Computed outward shift of the neighbours and defect formation energy of point defects in crystals that contain zirconium

Listed here are 11 point defects in crystals that contain zirconium, each with its outward shift of the neighbours and defect formation energy as calculated in MACE 0.3.16 at the MACE-MPA-0 level.

```
crystal    crystal structure                                             defect  mean outward shift of neighbours (Å)  defect formation energy (eV)
ZrTa7C8               I4/mmm         Ta vacancy (site 3 of 3), cell of 31 atoms                                   0.1                           4.7
ZrHfNbN3                Imm2                       Nb vacancy, cell of 29 atoms                                   0.1                           0.8
Zr2TiN3                 P2/m                       Ti vacancy, cell of 23 atoms                                   0.1                           2.7
ZrHfGe2O8                I-4  Hf-on-Ge antisite (site 2 of 2), cell of 24 atoms                                   0.2                          -5.0
ZrNbO4                 P-4m2         O vacancy (10-fold site), cell of 23 atoms                                   0.0                           5.3
Zr3HfN4                Pm-3m                Hf-on-Zr antisite, cell of 32 atoms                                   0.0                          -0.2
ZrTa3C4               P2_1/m         Ta vacancy (site 2 of 3), cell of 31 atoms                                   0.1                           4.9
ZrHf2TiO8              P-42m          O vacancy (3-fold site), cell of 23 atoms                                   0.1                           5.2
ZrNbCN                P4/mmm                        N vacancy, cell of 31 atoms                                   0.1                           2.8
ZrHfTi4N6               C2/m         N vacancy (next to 6 Ti), cell of 23 atoms                                   0.1                           2.7
ZrTiN2                  R-3m                Ti-on-Zr antisite, cell of 32 atoms                                  -0.1                           0.1
```

The defect formation energy ranges from -5.0 eV for the Hf-on-Ge antisite in ZrHfGe2O8 up to 5.3 eV for the O vacancy in ZrNbO4. No clear trend links the defect formation energy to the outward shift of the neighbours in the data shown here. Taken as a group, the 5 crystals that contain hafnium have a mean defect formation energy of 0.7 eV, the others one of 3.4 eV. The defects are neutral, and their energies refer to atoms exchanged with the pure elements.